SIESTA 5.4.2 calculations with RPBE gave the maximum atomic spin moment and work function of the 9 films that contain iron tabulated below. Geometries come from a prior relaxation with PBE.

```
crystal        crystal structure                    film  max. spin moment of an atom (μB)  work function (eV)
MnFeCo5(100)                   –  8 Å, Mn at the surface                             3.895                 3.4
Fe3Co2Ni(010)               Cmmm                   5.8 Å                             3.006                 4.3
Fe2CoNi(110)                Pmmm                   8.2 Å                             2.917                 4.4
FeCo5Ru(100)                   –  8 Å, Ru at the surface                             2.659                 4.0
FeCoNi(100)                 Imm2                   3.7 Å                             3.036                 3.8
FeCo(010)                   Cmmm                   8.1 Å                             2.927                 4.5
Fe4Ni3(110)                 C2/m                   3.9 Å                             2.937                 4.1
Fe2Co5(100)                    –  8 Å, Fe at the surface                             2.998                 3.7
FeNi(010)                 P4/mmm                   7.2 Å                             3.058                 3.9
```

The largest maximum atomic spin moment belongs to MnFeCo5(100) (3.895 μB), the smallest maximum atomic spin moment to FeCo5Ru(100) (2.659 μB). Where the work function is larger, the maximum atomic spin moment is mostly smaller. Against this, Fe3Co2Ni(010) has a larger work function than FeCo5Ru(100) (4.3 eV against 4.0 eV) but a larger maximum atomic spin moment (3.006 μB against 2.659 μB). Likewise, the work function of FeNi(010) is larger than that of Fe2Co5(100) (3.9 eV against 3.7 eV), while its maximum atomic spin moment is larger (3.058 μB against 2.998 μB).